# Crystals that contain aluminium: effective hole mass, effective electron mass and formation energy

For 10 crystals that contain aluminium we calculated the effective hole mass, effective electron mass and formation energy with PBE, using CP2K 2026.2. The results are collected in the table below.

| crystal | structure | hole mass (mₑ) | electron mass (mₑ) | formation energy (eV/atom) |
|---|---|---|---|---|
| Al4SbAs3 | P-43m | 0.193 | 0.133 | −0.3963 |
| Al6SbAs3P2 | P31m | 0.310 | 0.159 | −0.4859 |
| AlGaSe3 | Cc | 1.179 | 0.192 | −0.7268 |
| YScAl8In2N12 | Cm | 1.519 | 0.301 | −1.2109 |
| Lu2Al3N5 | Immm | 0.374 | 0.316 | −1.2479 |
| YAl6GaO12 | P1 | 4.281 | 0.368 | −2.8205 |
| Al4GeO8 | C2/m | 4.181 | 0.413 | −2.6364 |
| Y3Al2GaO9 | P-3m1 | 0.758 | 0.470 | −2.9094 |
| YSc2Al2InN6 | P1 | 2.074 | 0.500 | −1.2501 |
| ScAl3O6 | Pm | 2.370 | 0.552 | −2.9356 |

At 4.281 mₑ, the effective hole mass of YAl6GaO12 is the largest in the set. The smallest value, 0.193 mₑ, belongs to Al4SbAs3. Crystals with a higher formation energy generally have a smaller effective hole mass. YSc2Al2InN6 and Y3Al2GaO9 depart from this pattern: with −1.2501 eV/atom against −2.9094 eV/atom, YSc2Al2InN6 has the higher formation energy, yet its effective hole mass of 2.074 mₑ is larger than the 0.758 mₑ found for Y3Al2GaO9. Crystals that contain oxygen, of which there are 4, show a mean effective hole mass of 2.897 mₑ, against 0.942 mₑ for the rest of the table. Lu2Al3N5 and YSc2Al2InN6 are almost indistinguishable in formation energy (−1.2479 eV/atom against −1.2501 eV/atom), yet their effective hole mass differs substantially, being 0.374 mₑ for Lu2Al3N5 and 2.074 mₑ for YSc2Al2InN6.